We ran HISS in the unnamed plane-wave code on 9 crystals that contain aluminium. What came out is the minimum direct gaps you see in the table. The structures weren't relaxed with the same method. That was done beforehand with HSE06. Don't count the mean atomic mass as a result. It comes from the formula alone.

```
crystal,structure,minimum direct gap (eV),mean atomic mass (u)
AlAgHg2S4,I-42m,2.039,83.0
SrAlGaSe4,P4/nbm,3.459,71.5
Al2Ga3SbP4,R3m,1.056,50.9
AlGa4P4N,R3m,1.377,44.4
Ba2Al3InO8,P3,5.545,42.7
AlAgO2,P6_3/mmc,4.906,41.7
Ba2Al3GaO8,P3,6.428,39.5
ZnAlPS,R3m,3.558,38.8
Ba2ScAl3O8,P3,6.213,37.8
```

For the minimum direct gap, the two ends are Ba2Al3GaO8 at 6.428 eV and Al2Ga3SbP4 at 1.056 eV. Now compare the mean atomic mass with the minimum direct gap. A higher mean atomic mass mostly comes with a smaller minimum direct gap. Here's an exception. The mean atomic mass of AlAgHg2S4, 83.0 u, is higher than the 50.9 u of Al2Ga3SbP4. Even so, the minimum direct gap of AlAgHg2S4 is larger: 2.039 eV, where Al2Ga3SbP4 has 1.056 eV.